**Young's modulus and volume per atom for crystals that contain aluminium**

The following table contains calculated Young's modulus and volume per atom for 11 crystals that contain aluminium. All calculations used PET-MAD-S 1.6 and were run in UPET 0.3.1.

```
crystal         structure  Young's modulus (GPa)  volume per atom (Å³)
Sc2AlGa3In2N8        C2/m                    300                10.468
Na2AlCoO4            C2/m                    247                 9.303
InAlN2               P3m1                    215                12.874
AlAgB4C4             P2/m                    196                 9.600
Sr4AlSbO8            C2/m                    190                13.646
Al3Cu          Cu3Au type                    115                14.506
Al2Ga3Sb3P2          Imm2                     89                25.289
Al8Cu2PtIr           P422                     82                15.253
AlIn3SbP3            Aem2                     77                26.300
AlCuSeS               R3m                     75                20.070
AlCd2AgS4          Pmn2_1                     49                23.275
```

The values of Young's modulus span the interval between 49 GPa, for AlCd2AgS4, and 300 GPa, for Sc2AlGa3In2N8. The volume per atom and the Young's modulus are inversely correlated in this set: a larger volume per atom is mostly accompanied by a lower Young's modulus. Al2Ga3Sb3P2 and AlCuSeS provide a counterexample. The volume per atom of Al2Ga3Sb3P2 is larger (25.289 Å³ against 20.070 Å³), but the Young's modulus of Al2Ga3Sb3P2 is higher (89 GPa against 75 GPa). The same departure from the trend is seen for AlIn3SbP3 and AlCd2AgS4: the volume per atom is larger for AlIn3SbP3 (26.300 Å³) than for AlCd2AgS4 (23.275 Å³), but the Young's modulus of AlIn3SbP3 (77 GPa) is higher than that of AlCd2AgS4 (49 GPa). The mean Young's modulus is 91 GPa for the 3 crystals that contain copper and 170 GPa for those that do not.